The table below lists the distance to the site's neighbours, maximum atomic spin moment and change in volume per atom of 11 point defects in crystals that contain oxygen, calculated with r2SCAN in the unnamed plane-wave code.

```
crystal,crystal structure,defect,mean distance to neighbours (Å),max. spin moment of an atom (μB),change in volume (%)
LaAlO3,R-3c,25% Pb,2.279,0.2,13.954
BaZrO3,cubic perovskite,8.33% P,2.522,0.5,8.405
Sr2VO4,I4/mmm,"Bi-doped, cell of 35 atoms",2.225,0.6,6.691
Ba2ZrO4,I4/mmm,"As-doped, cell of 35 atoms",2.583,0.5,5.788
Ta2O5,Pmmn,5% C,2.167,0.0,1.351
GaInO3,P6_3/mmc,"Hg-doped, cell of 40 atoms",2.280,0.2,0.795
SnO2,Pbcn,"Ag-doped, cell of 24 atoms",2.087,0.3,-0.029
ZrTiPb2O6,P4mm,"Al-doped, cell of 30 atoms",1.809,0.3,-0.061
MgCdSn2O6,R3,"Al-doped, cell of 40 atoms",1.953,0.1,-2.051
LuGaO3,P6_3cm,"Ti-doped, cell of 30 atoms",2.169,0.7,-2.069
PbTiO3,P4mm,"Mn-doped, cell of 40 atoms",1.883,2.5,-2.924
```

There is a broad tendency for a larger distance to the site's neighbours to go with a larger change in volume per atom. As-doped Ba2ZrO4 and LaAlO3 with 25% Pb go against this tendency. As-doped Ba2ZrO4 has the larger distance to the site's neighbours (2.583 Å against 2.279 Å), yet its change in volume per atom is smaller (5.788 % against 13.954 %).